The table lists 9 point defects in crystals that contain nitrogen with their change in volume per atom and substitution energy. All values were calculated with PBE in the unnamed code.

| crystal | crystal structure | defect | change in volume (%) | substitution energy (eV) |
|---|---|---|---|---|
| ScN | P6_3/mmc | Sb-doped, cell of 32 atoms | 7.112 | 7.3 |
| InN | wurtzite | Ge-doped, cell of 36 atoms | 3.821 | 2.6 |
| Ti5C2N3 | C2/m | P-doped, cell of 30 atoms | 3.534 | 1.8 |
| ScAlGa2N4 | P-42m | Ge-doped, cell of 32 atoms | 1.341 | 3.7 |
| AlW2N | P6_3/mmc | B-doped, cell of 32 atoms | 0.688 | 0.0 |
| Ta2Nb3N5 | P-6m2 | Hf-doped, cell of 40 atoms | 0.451 | −0.2 |
| TaNb2N3 | Cm | Hf-doped, cell of 36 atoms | 0.445 | −0.3 |
| YScInN3 | Imm2 | Sn-doped, cell of 54 atoms | −0.049 | 0.8 |
| Ca2InN | Cmcm | O-doped, cell of 32 atoms | −1.199 | −4.3 |

The change in volume per atom reaches its maximum for Sb-doped ScN and its minimum for O-doped Ca2InN. The two values are 7.112 % and −1.199 %. On the whole, the change in volume per atom is larger where the substitution energy is higher. This is a tendency, not a law. Sn-doped YScInN3 is an exception. Its substitution energy is higher than that of Hf-doped Ta2Nb3N5 (0.8 eV against −0.2 eV). Yet its change in volume per atom, −0.049 %, is smaller than that of Hf-doped Ta2Nb3N5, 0.451 %. The defect energies are for neutral defects. Atoms are taken to be exchanged with the pure elements.